**Values of maximum atomic spin moment, maximum gap near the Fermi level and distance to the site's neighbours in point defects in crystals that contain barium**

Below are calculated maximum atomic spin moment, maximum gap near the Fermi level and distance to the site's neighbours for 8 point defects in crystals that contain barium. The values come from PBEsol calculations run in VASP.

```
crystal,crystal structure,defect,max. spin moment of an atom (μB),max. gap near the Fermi level (eV),mean distance to neighbours (Å)
BaSnF6,R-3,"Bi-doped, cell of 32 atoms",0.2,3.19,2.14
BaNiO3,P6_3mc,"Au-doped, cell of 30 atoms",0.3,0.88,2.01
Ba4Zr2HfTiO12,I4mm,4.17% N,0.4,2.07,2.08
Ba2SrTi3O9,Amm2,5.56% N,0.5,0.96,1.99
Ba3Hf2SnO9,P-3m1,"N-doped, cell of 30 atoms",0.5,2.97,2.14
BaO2,I4/mmm,25% F,0.6,1.79,2.14
Ba3Mn2O8,R-3m,"W-doped, cell of 26 atoms",2.0,1.36,1.79
BaSnO3,cubic perovskite,25% Fe,3.2,0.31,1.98
```

Across the table, distance to the site's neighbours and maximum gap near the Fermi level largely rise together. Au-doped BaNiO3 and W-doped Ba3Mn2O8 do not follow this: Au-doped BaNiO3 has the larger distance to the site's neighbours (2.01 Å against 1.79 Å), but its maximum gap near the Fermi level is smaller (0.88 eV against 1.36 eV).